## The surface energy and mean nearest-neighbour distance of films with (001) faces

We calculate the surface energy and mean nearest-neighbour distance of 20 films with (001) faces with PBEsol in the unnamed plane-wave code, and the following table reports the results.

```
crystal	crystal structure	film	surface energy (J/m²)	mean nearest-neighbour distance (Å)
WMo2(001)	Fmmm	6.6 Å	3.24	2.6539
Fe(001)	bcc	8.5 Å	3.13	2.4095
Ti2N(001)	rutile	4.5 Å	2.93	1.9521
Fe2MoB4(001)	Immm	18.7 Å	2.77	1.9322
Nb(001)	bcc	8.2 Å	2.60	2.7340
TaSi2(001)	I4/mmm	8.2 Å	2.17	2.5424
TiSi2(001)	Fddd	10.6 Å	2.14	2.5109
V4Pd5(001)	I4/mmm	3.7 Å	2.14	2.4338
RuP3(001)	P-1	3.6 Å	1.54	2.2256
HfCo4Ge6(001)	I-42m	8.5 Å	1.47	2.3384
RhGe(001)	P2_13	4.8 Å	1.31	2.4622
Au2Pd(001)	I4/mmm	6.0 Å	1.28	2.7771
Ge2SnO6(001)	C2/c	5.3 Å	1.23	1.7874
TiO2(001)	I4_1/amd	7.2 Å	1.19	1.9237
HfTiO4(001)	P2/c	10.1 Å	1.18	1.9364
ZrTiO4(001)	P2/c	5.1 Å	1.10	1.9341
YSe(001)	rock salt	17.1 Å	0.53	2.7845
SnBi(001)	Cmce	13.0 Å	0.44	3.0979
BaTiS4(001)	C2/c	8.3 Å	0.33	2.3082
KF(001)	rock salt	10.6 Å	0.19	2.6214
```

We find no clear connection between the mean nearest-neighbour distance and the surface energy of these crystals. The mean nearest-neighbour distance hardly separates Ti2N(001) from HfTiO4(001) (1.9521 Å against 1.9364 Å), but the surface energy does: 2.93 J/m² for Ti2N(001), 1.18 J/m² for HfTiO4(001). Among these crystals, SnBi(001) has the largest mean nearest-neighbour distance, 3.0979 Å, and Ge2SnO6(001) the smallest, 1.7874 Å.